Here we look at 12 crystals of space group Pmmm. Their volume per atom, density and formation energy, given in the table, come from calculations with PBEsol carried out in VASP 6.6.1. Unlike the other columns, the mean atomic mass needs no calculation of this kind, since it follows from the formula.

| crystal | mean atomic mass (u) | volume per atom (Å³) | density (g/cm³) | formation energy (eV/atom) |
|---|---|---|---|---|
| Mn4Fe3Pt | 73 | 10.8 | 11.19 | -0.006 |
| ZrTi2WO8 | 42 | 11.3 | 6.13 | -2.837 |
| Hf2SiSnO8 | 53 | 11.3 | 7.74 | -2.796 |
| Co2PdRuSi8 | 46 | 13.8 | 5.52 | -0.471 |
| NbCoCuAg | 81 | 13.8 | 9.70 | 0.217 |
| BaSrZrHfO6 | 59 | 14.2 | 6.89 | -3.429 |
| HfVSi2 | 71 | 14.8 | 8.00 | -0.389 |
| HgPt10Si2Pb | 172 | 16.0 | 17.90 | -0.346 |
| ScHfGa4 | 84 | 16.8 | 8.26 | -0.503 |
| Hf2GaRh | 132 | 17.2 | 12.81 | -0.605 |
| Ti2NbVS8 | 41 | 18.7 | 3.68 | -1.046 |
| Sc2ZrAs2SeS | 63 | 21.3 | 4.92 | -1.316 |

The density ranges from 3.68 g/cm³ for Ti2NbVS8 up to 17.90 g/cm³ for HgPt10Si2Pb. If we order the crystals by density, the mean atomic mass mostly increases along the list, so a higher density tends to come with a higher mean atomic mass. Mn4Fe3Pt and ScHfGa4 go against this tendency. Mn4Fe3Pt has the higher density (11.19 g/cm³ against 8.26 g/cm³), yet its mean atomic mass is lower: 73 u against 84 u. Why is ScHfGa4 less dense than Mn4Fe3Pt when its atoms are heavier? The answer is the room those atoms take up. With a volume per atom of 16.8 Å³, against 10.8 Å³ for Mn4Fe3Pt, the denominator in mean atomic mass over volume per atom grows by more than the numerator, and the density of ScHfGa4 comes out lower. Taking the 3 crystals that contain zirconium as one group, we find a mean density of 5.98 g/cm³, and for all other crystals 9.42 g/cm³.